Calculated values of elastic constant C33, elastic constant C13 and mean nearest-neighbour distance for crystals of three elements

This table gives the elastic constant C33, elastic constant C13 and mean nearest-neighbour distance of 11 crystals of three elements. All values were calculated with PET-OMAD-S using UPET.

| crystal | C33 (GPa) | C13 (GPa) | mean nearest-neighbour distance (Å) |
|---|---|---|---|
| TiMoN2 (R3m) | 495.0 | 188.26 | 1.9350 |
| TiAlC2 (R-3m) | 356.2 | 179.03 | 2.1358 |
| HfMo3N4 (P-3m1) | 657.9 | 221.70 | 2.1756 |
| ZrTa2C3 (I4/mmm) | 626.7 | 105.00 | 2.2181 |
| InBAs2 (R3m) | 178.7 | 52.06 | 2.2264 |
| HfHg2Se4 (I-4) | 30.8 | 18.49 | 2.5610 |
| LiHfGa (P-6m2) | 131.2 | 64.32 | 2.6333 |
| ScInS2 (P6_3/mmc) | 111.3 | 32.16 | 2.6936 |
| In3Au2Bi (R3m) | 79.8 | 58.30 | 2.8480 |
| RbLiSe (P4/nmm) | 33.9 | 14.60 | 2.8980 |
| InAu2Bi3 (P4/mmm) | 74.1 | 62.92 | 3.1433 |

Crystals with a higher elastic constant C33 tend to have a higher elastic constant C13 as well, although the trend is not without exceptions. This does not hold for InBAs2 and InAu2Bi3. Although the elastic constant C33 of InBAs2 is higher (178.7 GPa compared with 74.1 GPa), its elastic constant C13 of 52.06 GPa is lower than the 62.92 GPa of InAu2Bi3. The elastic constant C13 ranges from 14.60 GPa for RbLiSe to 221.70 GPa for HfMo3N4.